Effective hole mass, energy above the bulk, electron affinity and effective electron mass of sheets that contain tin

Table of effective hole mass, energy above the bulk, electron affinity and effective electron mass, calculated with PBE+D3(BJ) in VASP 6.6.1, covering 12 sheets that contain tin.

| crystal | form | hole mass (mₑ) | energy above the bulk (J/m²) | electron affinity (eV) | electron mass (mₑ) |
|---|---|---|---|---|---|
| SnS2 | 5 layers | 1.88 | 0.34 | 5.22 | 0.4 |
| SnSe2 | 3 layers | 1.19 | 0.37 | 5.26 | 0.5 |
| HgSnSe2 | single layer | 0.85 | 0.46 | 4.26 | 0.4 |
| Sn2SeS3 | single layer | 0.47 | 0.33 | 5.22 | 0.4 |
| Hf2TiSnS8 | 2 layers | 0.40 | 0.41 | 5.86 | 0.4 |
| ZrSn2S6 | single layer | 0.35 | 0.33 | 5.62 | 0.7 |
| GeSn3Se8 | single layer | 0.34 | 0.38 | 5.42 | 0.4 |
| GeSn2Se6 | 2 layers | 0.31 | 0.36 | 5.45 | 0.3 |
| TiSn2S6 | single layer | 0.31 | 0.35 | 5.79 | 0.8 |
| ZrSnSe3S | single layer | 0.29 | 0.37 | 5.19 | 0.6 |
| HfSnSe4 | single layer | 0.27 | 0.38 | 5.16 | 0.5 |
| Hf2SnSe3S3 | single layer | 0.23 | 0.37 | 5.45 | 0.4 |

Between the effective hole mass and the effective electron mass there is no clear connection in this set. SnS2 has the largest effective hole mass, at 1.88 mₑ. Hf2SnSe3S3 has the smallest, at 0.23 mₑ.